# Calculated mean nearest-neighbour distance, maximum zone-centre phonon frequency without LO shift and minimum optical phonon frequency of crystals of space group Pnma that contain sulfur

We begin with a table of 7 crystals of space group Pnma that contain sulfur and their mean nearest-neighbour distance, maximum zone-centre phonon frequency without LO shift and minimum optical phonon frequency. The values come from calculations with rVV10, carried out in the unnamed code.

```
crystal,mean nearest-neighbour distance (Å),"max. phonon at Γ, no LO shift (cm⁻¹)",min. optical phonon at Γ (cm⁻¹)
H4CSN2,1.152,3431.15,-34.68
SnSO4,1.647,1140.48,21.28
Sb2S3,2.564,312.84,19.59
GeS,2.487,308.25,41.11
Sn2S3,2.608,293.90,29.85
BiSBr,2.806,271.52,25.73
SnS,2.684,267.48,36.19
```

There is a tendency in the table for the maximum zone-centre phonon frequency without LO shift to be lower where the mean nearest-neighbour distance is larger. An exception is Sb2S3. Its mean nearest-neighbour distance (2.564 Å) is larger than that of GeS (2.487 Å), while its maximum zone-centre phonon frequency without LO shift (312.84 cm⁻¹) is higher than that of GeS (308.25 cm⁻¹). The mean nearest-neighbour distance ranges from 1.152 Å for H4CSN2 to 2.806 Å for BiSBr.

When reading the phonon frequencies in the table, keep in mind that a negative number marks an imaginary frequency. A structure with an imaginary frequency is not stable in that form.